## Computed bulk modulus, density, Poisson's ratio and mean nearest-neighbour distance of crystals with the bcc structure

The values of bulk modulus, density, Poisson's ratio and mean nearest-neighbour distance shown here for 6 crystals with the bcc structure come from revPBE calculations carried out in SIESTA.

| crystal | bulk modulus (GPa) | density (g/cm³) | Poisson's ratio | mean nearest-neighbour distance (Å) |
|---|---|---|---|---|
| V | 174 | 6.1 | 0.40 | 2.62 |
| Ta | 197 | 16.3 | 0.35 | 2.88 |
| Mo | 258 | 10.0 | 0.30 | 2.75 |
| Ba | 20 | 3.9 | 0.19 | 4.23 |
| Sr | 18 | 2.7 | 0.24 | 4.10 |
| Nb | 167 | 8.4 | 0.43 | 2.88 |

The Poisson's ratio ranges from 0.19 for Ba up to 0.43 for Nb. Broadly speaking, crystals whose Poisson's ratio is higher mostly have a smaller mean nearest-neighbour distance. This does not hold for Nb and Mo. The Poisson's ratio of Nb is higher (0.43 against 0.30), but its mean nearest-neighbour distance of 2.88 Å is larger than the 2.75 Å of Mo.

Because revPBE generally overestimates volumes a little, the densities it gives are slightly too low.